The table we put together listed the distance to the site's neighbours and change in volume per atom of 11 point defects in crystals that contain titanium, all calculated with CHGNet 0.3.0 in the chgnet package.

| crystal | crystal structure | defect | mean distance to neighbours (Å) | change in volume (%) |
|---|---|---|---|---|
| TiAlCo2 | P4/mmm | 25% Fe | 2.576 | -1.660 |
| Ti3NbAl2N2 | P3m1 | Mn-doped, cell of 32 atoms | 2.019 | -1.190 |
| TiFe2Sn | Heusler | Ga-doped, cell of 32 atoms | 2.530 | -0.959 |
| Li5TiAs2N | P4/mmm | V-doped, cell of 36 atoms | 1.972 | -0.944 |
| TiSi2C3 | P6_3mc | 5.56% N | 1.939 | -0.247 |
| Ti2Sn | P6_3/mmc | 16.7% In | 2.975 | -0.217 |
| Ti2AlC | P6_3/mmc | 12.5% Zn | 2.975 | -0.113 |
| TiSi | Pnma | 6.25% Ta | 2.639 | 0.157 |
| ZrTi2CN2 | P3m1 | 25% B | 2.273 | 2.883 |
| BaSrTi2O6 | P4mm | In-doped, cell of 40 atoms | 2.154 | 3.022 |
| TiSiO4 | C2 | 25% N, +0.5% biaxial strain in the (110) plane | 1.789 | 3.293 |

Between change in volume per atom and distance to the site's neighbours we found no clear relation in this table. For Ga-doped TiFe2Sn and V-doped Li5TiAs2N the change in volume per atom was practically the same (-0.959 % and -0.944 %), while the distance to the site's neighbours was not, with 2.530 Å for Ga-doped TiFe2Sn and 1.972 Å for V-doped Li5TiAs2N.